Using FLEUR with PBEsol, the degree of spin polarisation near the Fermi level and net spin moment per atom were computed for 11 crystals that contain cobalt. The table below summarises the results. Relaxation of the crystal structures had been carried out beforehand with PBE.

| crystal | degree of spin polarisation (%) | net moment per atom (μB) |
|---|---|---|
| CoNiO2 (R-3m) | 99 | 0.250 |
| MnCoCuPd (Pmm2) | 60 | 1.438 |
| Fe2Co3Cu3 (P-4m2) | 54 | 1.301 |
| TlCo3N (Pm-3m) | 41 | 0.577 |
| Co3NiRu4 (P4/mmm) | 36 | 0.651 |
| CoNi2Mo (F-43m) | 20 | 0.201 |
| MnFe2Co2 (Fmmm) | 17 | 1.784 |
| Mn3CoSi4 (R3) | 13 | 0.190 |
| CoSi (Pmmn) | 6 | 0.200 |
| TiAlCoNi (P4mm) | 4 | 0.179 |
| Al3Co4Si (R3) | 1 | 0.124 |

The degree of spin polarisation near the Fermi level ranged from 1 % for Al3Co4Si to 99 % for CoNiO2. Crystals with a higher degree of spin polarisation near the Fermi level tended to have a larger net spin moment per atom as well.

One exception was CoNiO2, whose degree of spin polarisation near the Fermi level of 99 % was higher than the 17 % of MnFe2Co2, while its net spin moment per atom, 0.250 μB, was smaller than that of MnFe2Co2, 1.784 μB. Averaged over the 3 crystals that contain silicon, the degree of spin polarisation near the Fermi level was 7 %, and over the remaining ones 41 %.